The table below lists density of states near the Fermi level and Fermi velocity for 7 crystals that contain gallium, calculated with AM05 in VASP. Structural relaxation had been carried out earlier with PBEsol, not with the method of these calculations. Mean atomic masses follow from the formulas alone and are not part of the computed results.

| crystal | structure | DOS within 0.2 eV of the Fermi level (states/eV per atom) | mean atomic mass (u) | mean Fermi velocity (×10⁵ m/s) |
|---|---|---|---|---|
| Mn3Ga | Cu3Au type | 1.40 | 59 | 2.011 |
| GaNi3 | Cu3Au type | 0.97 | 61 | 2.279 |
| TiGa | P4/mmm | 0.72 | 59 | 4.174 |
| GaPt3 | Cu3Au type | 0.64 | 164 | 3.528 |
| GaFe3 | Cu3Au type | 0.48 | 59 | 2.810 |
| AlGa | CsCl type | 0.40 | 48 | 16.083 |
| Li2GaRh | F-43m | 0.33 | 47 | 7.772 |

A higher Fermi velocity mostly goes together with a lower density of states near the Fermi level in this table. One departure from this concerns TiGa and GaFe3. Although the Fermi velocity of TiGa is higher, at 4.174 ×10⁵ m/s against 2.810 ×10⁵ m/s, its density of states near the Fermi level is higher, at 0.72 states/eV per atom against 0.48 states/eV per atom. The density of states near the Fermi level ranges from 0.33 states/eV per atom for Li2GaRh to 1.40 states/eV per atom for Mn3Ga.